## Volume per atom, density and formation energy of crystals with the rock-salt structure

The table below lists the volume per atom, density and formation energy of 13 crystals with the rock-salt structure, calculated with PET-OMat-S in UPET 0.3.1. No calculation lies behind the mean atomic mass, which is determined by the composition given in the formula.

<table>
<tr><th>crystal</th><th>volume per atom (Å³)</th><th>density (g/cm³)</th><th>mean atomic mass (u)</th><th>formation energy (eV/atom)</th></tr>
<tr><td>GaSb</td><td>24.117</td><td>6.59</td><td>95.7</td><td>0.0721</td></tr>
<tr><td>BiSb</td><td>32.815</td><td>8.37</td><td>165.4</td><td>0.0643</td></tr>
<tr><td>GaSe</td><td>21.318</td><td>5.79</td><td>74.3</td><td>-0.3658</td></tr>
<tr><td>InSe</td><td>26.048</td><td>6.18</td><td>96.9</td><td>-0.4363</td></tr>
<tr><td>NbP</td><td>16.498</td><td>6.23</td><td>61.9</td><td>-0.5841</td></tr>
<tr><td>ZrSi</td><td>19.679</td><td>5.03</td><td>59.7</td><td>-0.6984</td></tr>
<tr><td>MgTe</td><td>26.627</td><td>4.74</td><td>76.0</td><td>-0.8172</td></tr>
<tr><td>VN</td><td>8.777</td><td>6.14</td><td>32.5</td><td>-1.0387</td></tr>
<tr><td>NaI</td><td>34.944</td><td>3.56</td><td>74.9</td><td>-1.3770</td></tr>
<tr><td>ScP</td><td>18.831</td><td>3.35</td><td>38.0</td><td>-1.5038</td></tr>
<tr><td>LaTe</td><td>34.063</td><td>6.50</td><td>133.3</td><td>-1.5988</td></tr>
<tr><td>TiN</td><td>9.624</td><td>5.34</td><td>30.9</td><td>-1.7827</td></tr>
<tr><td>ZrN</td><td>12.134</td><td>7.20</td><td>52.6</td><td>-1.8160</td></tr>
</table>

The mean atomic mass and the volume per atom move largely in step, and a larger volume per atom is found mostly among the crystals whose mean atomic mass is higher. Among the crystals that break the pattern are InSe and NaI, where a higher mean atomic mass for InSe (96.9 u against 74.9 u) goes with a smaller volume per atom (26.048 Å³ against 34.944 Å³). With a mean atomic mass of 74.3 u for GaSe and 74.9 u for NaI, the two are close in this respect, whereas the volume per atom is 21.318 Å³ for GaSe and 34.944 Å³ for NaI. The 3 crystals that contain nitrogen have a mean volume per atom of 10.178 Å³, while the remaining ones average 25.494 Å³.